Crystals of space group I-4 that contain selenium: band gaps

The band gaps shown below were computed for 6 crystals of space group I-4 that contain selenium using PBE in CP2K. Structural relaxation had been carried out beforehand with PBEsol, and these structures were used without change. The column for mean atomic mass is derived from the chemical formula rather than from the calculations.

```json
[
  {"crystal": "Zn5Te4Se", "mean atomic mass (u)": 91.63, "band gap (eV)": 1.3},
  {"crystal": "NiCu2SnSe4", "mean atomic mass (u)": 77.55, "band gap (eV)": 0.0},
  {"crystal": "LiIn2CuSe4", "mean atomic mass (u)": 77.00, "band gap (eV)": 0.5},
  {"crystal": "LiIn2AuSe4", "mean atomic mass (u)": 93.68, "band gap (eV)": 0.3},
  {"crystal": "LiIn2AgSe4", "mean atomic mass (u)": 82.54, "band gap (eV)": 0.8},
  {"crystal": "BPSe4", "mean atomic mass (u)": 59.61, "band gap (eV)": 1.0}
]
```

Among these crystals, Zn5Te4Se has the largest band gap, at 1.3 eV, while NiCu2SnSe4 has the smallest, at 0.0 eV. Within this table, the band gap and the mean atomic mass show no clear relation to each other. In the sequence LiIn2CuSe4 0.5 eV, LiIn2AgSe4 0.8 eV, LiIn2AuSe4 0.3 eV, where only one element changes down a group, the band gap rises at some steps and falls at others.

The band gaps given by PBE are usually somewhat smaller than the measured ones. These results do not establish that each crystal can actually be made. Some of the structures considered exist only on paper.